## Nitrogen vacancies: outward shift of the neighbours, maximum shift of a host atom and maximum gap near the Fermi level

The table lists 9 nitrogen vacancies with their outward shift of the neighbours, maximum shift of a host atom and maximum gap near the Fermi level. All values were calculated with PBEsol in VASP.

```
crystal     crystal structure                                                                                         defect  mean outward shift of neighbours (Å)  max. shift of a host atom (Å)  max. gap near the Fermi level (eV)
Sc4AlN5                  I4/m                                            N vacancy (next to 2 Al and 4 Sc), cell of 29 atoms                                  0.08                           0.14                                0.36
AlGaInN3                 P3m1                                            N vacancy (next to 1 Ga and 3 In), cell of 35 atoms                                 -0.09                           0.16                                0.91
GaAlN2                   P3m1                                                      N vacancy (site 4 of 6), cell of 47 atoms                                 -0.07                           0.08                                1.87
YSc4N5                   R-3m                                                      N vacancy (site 2 of 3), cell of 29 atoms                                  0.11                           0.11                                0.43
Sc5Al2N7                 C2/m                                                      N vacancy (site 2 of 4), cell of 41 atoms                                  0.07                           0.11                                0.46
ScAl2Ga3N6                 Cm                                            N vacancy (next to 2 Al and 2 Ga), cell of 35 atoms                                 -0.03                           0.14                                2.01
Al2InN3                  P3m1                                                      N vacancy (site 2 of 6), cell of 35 atoms                                  0.06                           0.11                                1.17
Ca2ZnN2                I4/mmm                                                                    N vacancy, cell of 24 atoms                                 -0.02                           0.16                                0.82
InAlN2                   P3m1  N vacancy (next to 1 Al and 3 In), +1.6% biaxial strain in the (0001) plane, cell of 35 atoms                                 -0.06                           0.24                                1.75
```

In most cases, the crystal with the larger outward shift of the neighbours has the smaller maximum gap near the Fermi level. Some pairs break this pattern. The N vacancy in ScAl2Ga3N6 and the N vacancy in AlGaInN3 form an exception. The outward shift of the neighbours of the N vacancy in ScAl2Ga3N6 is -0.03 Å, against -0.09 Å for the N vacancy in AlGaInN3. The maximum gap near the Fermi level of the N vacancy in ScAl2Ga3N6 is 2.01 eV, which is larger than the 0.91 eV of the N vacancy in AlGaInN3. The largest value of the maximum gap near the Fermi level is 2.01 eV, for the N vacancy in ScAl2Ga3N6. The smallest is 0.36 eV, for the N vacancy in Sc4AlN5.